The table below gives mean nearest-neighbour distance and electron affinity for 11 films with (100) faces, calculated with PBE using GPAW.

| crystal | crystal structure | film | mean nearest-neighbour distance (Å) | electron affinity (eV) |
|---|---|---|---|---|
| Al2GaSbAs2(100) | I-4m2 | 6.3 Å | 2.52 | 4.846 |
| Al2GaAs3(100) | Imm2 | 8.1 Å | 2.46 | 4.089 |
| AlIn2AsP2(100) | Imm2 | 8.3 Å | 2.45 | 3.897 |
| Al2InAs2P(100) | Imm2 | 4.1 Å | 2.41 | 3.645 |
| Li3PSe4(100) | I-42m | 8.9 Å | 2.32 | 4.155 |
| CaCdF4(100) | Pmmn | 3.9 Å | 2.24 | 3.329 |
| ZrHfO4(100) | Cmmm | 10.3 Å | 2.03 | 4.361 |
| YScAlN3(100) | C2/m | 9.6 Å | 2.03 | 2.380 |
| YTaO4(100) | I-4m2 | 4.0 Å | 1.97 | 2.641 |
| GeSnO4(100) | Cmmm | 13.1 Å | 1.93 | 7.247 |
| Si3C(100) | Fmm2 | 8.5 Å | 1.89 | 4.465 |

GeSnO4(100) has the largest electron affinity in the table, at 7.247 eV. The smallest electron affinity belongs to YScAlN3(100), at 2.380 eV. Sorting by mean nearest-neighbour distance does not put the crystals in any recognisable order of electron affinity.